Computed mean nearest-neighbour distance and density of selected crystals that contain tungsten

The mean nearest-neighbour distance and density of 10 crystals that contain tungsten were calculated with PBE, using CP2K, and are collected in the table.

| crystal | structure | mean nearest-neighbour distance (Å) | density (g/cm³) |
|---|---|---|---|
| W4MoN5 | P-6m2 | 2.1793 | 14.56 |
| TaWN2 | P3m1 | 1.9675 | 13.10 |
| Zr2VW3 | Cmmm | 2.7084 | 12.64 |
| WO2 | Cmcm | 2.1074 | 12.13 |
| TaW2SiGe5 | Cm | 2.6994 | 11.12 |
| Hf3WSi5Ge3 | P2 | 2.6359 | 9.20 |
| NbWSi2Ge2 | Cmmm | 2.6867 | 8.75 |
| WMoSi4 | C2/m | 2.6074 | 7.97 |
| TiNbW2O8 | Pmmm | 1.9931 | 7.76 |
| Ba3WS6 | Fm-3m | 2.7063 | 4.39 |

With 14.56 g/cm³, W4MoN5 shows the highest density of the crystals listed, whereas Ba3WS6 shows the lowest density, 4.39 g/cm³. In this set, density and mean nearest-neighbour distance do not appear to be related in any clear way.